The table lists minimum direct gap and electronic permittivity for 10 crystals of three elements, calculated with PBEsol in Quantum ESPRESSO 7.5. Relaxation of the structures was done earlier with PBE. Unlike the other columns, the mean atomic mass follows from the formula alone.

```
crystal                    minimum direct gap (eV)  mean atomic mass (u)  electronic relative permittivity
PbTiO3 (Amm2)                                2.577                    61                             7.098
ScInN2 (Pmmn)                                1.798                    47                             9.560
SrZrO3 (cubic perovskite)                    3.557                    45                             4.642
HfSiO4 (F-43m)                               4.855                    45                             2.235
ScGaN2 (Pmmn)                                1.458                    36                             9.329
ScGaN2 (P3m1)                                2.146                    36                             6.695
ZrTiO4 (I-4m2)                               2.469                    34                             5.622
K2CO3 (P6_3/mmc)                             3.240                    23                             2.283
AsH4F (P6_3mc)                               4.983                    16                             1.648
NaHO (Cmcm)                                  2.757                    13                             2.385
```

- With 4.983 eV, AsH4F tops the table in minimum direct gap. At the bottom is ScGaN2 (Pmmn), with 1.458 eV.
- Crystals whose minimum direct gap is larger tend to have a lower electronic permittivity.
- This does not hold for PbTiO3 and ScGaN2 (P3m1). Although PbTiO3 has the larger minimum direct gap (2.577 eV against 2.146 eV), its electronic permittivity of 7.098 is higher than the 6.695 of ScGaN2 (P3m1).
- Mean minimum direct gap: 1.801 eV for the 3 crystals that contain scandium, 3.491 eV for the others.